Using PBEsol in the unnamed plane-wave code, we calculate the lattice parameter b and volume per atom for each of 19 crystals of space group Pm that contain silicon. The table shows the values.

| crystal | b (Å) | volume per atom (Å³) |
|---|---|---|
| Ge2SiN4 | 3.024 | 11.71 |
| Ni4Si3Ge | 3.394 | 12.13 |
| HfTaW2Si4 | 4.058 | 14.94 |
| Ti4Ni3RuSi4 | 3.647 | 13.17 |
| HfTiIr2Si4 | 3.865 | 14.50 |
| Si2GeSn3N8 | 3.176 | 13.68 |
| Pd4Si3Ge | 3.446 | 14.85 |
| Hf2SiSnO8 | 3.106 | 11.22 |
| Si3GeSn2N8 | 3.087 | 12.61 |
| Pt4Si3Ge | 3.627 | 15.22 |
| PdPtSi | 3.560 | 14.15 |
| Ni6Ru2Si3Ge | 3.716 | 11.49 |
| Si5Ge3SnC3 | 3.588 | 16.21 |
| ZrHfSi3GeN8 | 3.100 | 12.42 |
| Hf3Ni4Si | 3.963 | 14.60 |
| Zr2HfNbW4Si8 | 4.035 | 15.27 |
| HfTiSi4N8 | 3.019 | 11.81 |
| SiGe4SnN8 | 3.106 | 12.58 |
| Zr2TiNiSi4 | 3.870 | 15.15 |

HfTiSi4N8 gives the smallest lattice parameter b we find in this table, 3.019 Å, while HfTaW2Si4 gives the largest lattice parameter b, 4.058 Å. The lattice parameter b tends to rise with the volume per atom: where the volume per atom is larger, the lattice parameter b is mostly larger too. The tendency does not hold for Si2GeSn3N8 and Ni6Ru2Si3Ge. Although Si2GeSn3N8 has the larger volume per atom of the two, 13.68 Å³ against 11.49 Å³, its lattice parameter b of 3.176 Å is smaller than the 3.716 Å of Ni6Ru2Si3Ge. We split the table into the 6 crystals that contain nitrogen and the others. The mean lattice parameter b is 3.085 Å for the first group and 3.683 Å for the second.